**Crystals that contain tellurium: density, formation energy and volume per atom**

For 8 crystals that contain tellurium, the density, formation energy and volume per atom were calculated with PBE+D3(BJ) using the unnamed code. The results are given in the table. Unlike the other columns, the mean atomic mass was derived from the formula.

```json
[
  {"crystal": "BiAs3Te5Se", "structure": "Cm", "mean atomic mass (u)": 115.07, "density (g/cm³)": 6.83, "formation energy (eV/atom)": -0.040, "volume per atom (Å³)": 28.0},
  {"crystal": "Sb2Te2Se", "structure": "R3m", "mean atomic mass (u)": 115.54, "density (g/cm³)": 6.47, "formation energy (eV/atom)": -0.179, "volume per atom (Å³)": 29.7},
  {"crystal": "Sb4Te3Se2S", "structure": "Cm", "mean atomic mass (u)": 105.98, "density (g/cm³)": 6.20, "formation energy (eV/atom)": -0.226, "volume per atom (Å³)": 28.4},
  {"crystal": "Ga2TeSe", "structure": "P-6m2", "mean atomic mass (u)": 86.50, "density (g/cm³)": 5.27, "formation energy (eV/atom)": -0.407, "volume per atom (Å³)": 27.3},
  {"crystal": "In6Te2SeS3", "structure": "Cm", "mean atomic mass (u)": 93.27, "density (g/cm³)": 5.21, "formation energy (eV/atom)": -0.442, "volume per atom (Å³)": 29.7},
  {"crystal": "Nb4Te3S5", "structure": "Cm", "mean atomic mass (u)": 76.23, "density (g/cm³)": 5.96, "formation energy (eV/atom)": -0.909, "volume per atom (Å³)": 21.2},
  {"crystal": "Zr2TeS3", "structure": "P3m1", "mean atomic mass (u)": 67.70, "density (g/cm³)": 4.82, "formation energy (eV/atom)": -1.314, "volume per atom (Å³)": 23.3},
  {"crystal": "LaTe2", "structure": "P4/nmm", "mean atomic mass (u)": 131.37, "density (g/cm³)": 7.07, "formation energy (eV/atom)": -1.443, "volume per atom (Å³)": 30.9}
]
```

With some exceptions, the crystals with a higher mean atomic mass are also those with a higher density. One deviation concerns In6Te2SeS3 and Nb4Te3S5: with 93.27 u against 76.23 u, In6Te2SeS3 has the higher mean atomic mass, yet its density, 5.21 g/cm³, is lower than the 5.96 g/cm³ of Nb4Te3S5. The heavier atoms of In6Te2SeS3 do not make it denser than Nb4Te3S5, because its volume per atom of 29.7 Å³ is sufficiently larger than the 21.2 Å³ of Nb4Te3S5.